Calculated ionisation energy, band gap and electron affinity of films with (110) faces

For 12 films with (110) faces, the ionisation energy, band gap and electron affinity were calculated with HSE06, using the unnamed code, and are listed below. The geometries had been relaxed with r2SCAN before the present calculations.

```
crystal          crystal structure    film  ionisation energy (eV)  band gap (eV)  electron affinity (eV)
Ti2GaPt2Sb(110)              I-42d  10.7 Å                   4.297          0.232                    4.06
LaNiBi(110)           half-Heusler   7.0 Å                   3.576          0.267                    3.31
BaSrSi4(110)                C222_1  20.0 Å                   3.432          0.282                    3.15
Hf2InPt2Sb(110)              I-42d   4.5 Å                   4.124          0.289                    3.84
BeSnSb2(110)                 I-42d  10.7 Å                   4.886          0.449                    4.44
TiNiGe(110)           half-Heusler  11.9 Å                   4.320          0.538                    3.78
Mg2Ge(110)            antifluorite  11.2 Å                   4.133          0.586                    3.55
AlN(110)               zinc blende   4.6 Å                   5.833          2.798                    3.03
TaCrO4(110)                 I4_1md   4.6 Å                   7.837          3.629                    4.21
LuVO4(110)                I4_1/amd   7.5 Å                   8.605          4.181                    4.42
ZrTiO4(110)                   C2/m  11.0 Å                   8.067          4.875                    3.19
HfO2(110)                 P4_2/mnm   6.9 Å                   8.531          5.586                    2.94
```

LuVO4(110) shows the highest ionisation energy in the table, 8.605 eV. The lowest ionisation energy, 3.432 eV, belongs to BaSrSi4(110). Ordering the crystals by band gap shows that the ionisation energy is generally higher where the band gap is larger. Compared with Ti2GaPt2Sb(110), BaSrSi4(110) has a larger band gap (0.282 eV against 0.232 eV) but an ionisation energy that is lower (3.432 eV against 4.297 eV). This pair runs against the tendency. For the 4 crystals that contain oxygen, the mean ionisation energy is 8.260 eV. The remaining entries average 4.325 eV.